## Calculated density of states near the Fermi level, mean nearest-neighbour distance and formation energy for crystals that contain tin

Using the unnamed code with PBE, the density of states near the Fermi level, mean nearest-neighbour distance and formation energy were calculated for 17 crystals that contain tin. The table shows the results. Unlike the other columns, the mean atomic mass is not calculated but taken from the formula.

| crystal | structure | mean atomic mass (u) | DOS within 0.2 eV of the Fermi level (states/eV per atom) | mean nearest-neighbour distance (Å) | formation energy (eV/atom) |
|---|---|---|---|---|---|
| Sr2RuSnO6 | I4/m | 49 | 0.389 | 2.1298 | −1.9366 |
| Sr2RuSnO6 | P4/mmm | 49 | 0.298 | 2.1691 | −1.9272 |
| TaSnPb2O6 | P4/mmm | 81 | 0.289 | 2.2010 | −1.6841 |
| ZnSnPF | P4/mmm | 59 | 0.378 | 2.3806 | −0.6749 |
| La2Sn | P6_3/mmc | 132 | 1.753 | 3.3410 | −0.5978 |
| NiPdSn2 | Pmc2_1 | 101 | 0.302 | 2.6108 | −0.3459 |
| LiNi2Sn | Heusler | 61 | 0.636 | 2.6020 | −0.2641 |
| CuAuSn2 | Imm2 | 124 | 0.335 | 2.6893 | −0.1044 |
| CuAgSn8 | C222 | 112 | 0.444 | 2.8170 | 0.0261 |
| GaSn | CsCl type | 94 | 0.487 | 3.1337 | 0.0569 |
| Cu2AgSn | P4/mmm | 88 | 0.306 | 2.7889 | 0.0781 |
| Ge2SnPb | R3m | 118 | 0.130 | 2.7184 | 0.1461 |
| AlSn | C2/m | 73 | 0.537 | 2.8208 | 0.1507 |
| Si4Ge4SnC | Imm2 | 53 | 0.112 | 2.3265 | 0.2465 |
| Si3Ge4SnPbC | Cm | 71 | 0.145 | 2.3058 | 0.3230 |
| Si3Ge3Sn2C2 | Cm | 56 | 0.097 | 2.1369 | 0.3463 |
| Zr2Si3Sn2C3 | R3m | 54 | 0.536 | 2.1390 | 0.4837 |

In most cases, a crystal with a larger mean nearest-neighbour distance also has a higher mean atomic mass. GaSn goes against this tendency. Its mean nearest-neighbour distance is larger than that of CuAuSn2 (3.1337 Å against 2.6893 Å), yet its mean atomic mass, 94 u, is lower than the 124 u of CuAuSn2. The mean nearest-neighbour distance of NiPdSn2 (2.6108 Å) is close to that of LiNi2Sn (2.6020 Å). Their mean atomic mass, however, differs clearly: 101 u for NiPdSn2, 61 u for LiNi2Sn.